Crystals of space group P-31m that contain oxygen: calculated lattice parameter a and effective electron mass

Listed below are 6 crystals of space group P-31m that contain oxygen together with their lattice parameter a and effective electron mass. These values were obtained from PBE calculations in Quantum ESPRESSO 7.5.

```
crystal         a (Å)  electron mass (mₑ)
CdAs2O6          4.95                0.24
CaAs2O6          4.94                0.46
AlGa2In3Cu6O12   5.46                0.49
Al2GaIn3Cu6O12   5.42                0.50
ScGaCu2O4        5.42                0.61
ScInCu2O4        5.71                0.64
```

Of the crystals in the table, ScInCu2O4 has the largest lattice parameter a, at 5.71 Å, and CaAs2O6 has the smallest, at 4.94 Å. A tendency is apparent: where the lattice parameter a is larger, the effective electron mass is usually larger as well. This does not hold for AlGa2In3Cu6O12 and ScGaCu2O4. The lattice parameter a is 5.46 Å for AlGa2In3Cu6O12 and 5.42 Å for ScGaCu2O4, whereas the effective electron mass is 0.49 mₑ for AlGa2In3Cu6O12 and 0.61 mₑ for ScGaCu2O4, so that the effective electron mass of AlGa2In3Cu6O12 is smaller. Separating the 3 crystals that contain indium from the rest gives mean lattice parameters a of 5.53 Å and 5.10 Å, respectively. A close match in lattice parameter a does not imply a close match in effective electron mass. The lattice parameter a of CdAs2O6 is 4.95 Å and that of CaAs2O6 is 4.94 Å, while the corresponding effective electron masses are 0.24 mₑ and 0.46 mₑ.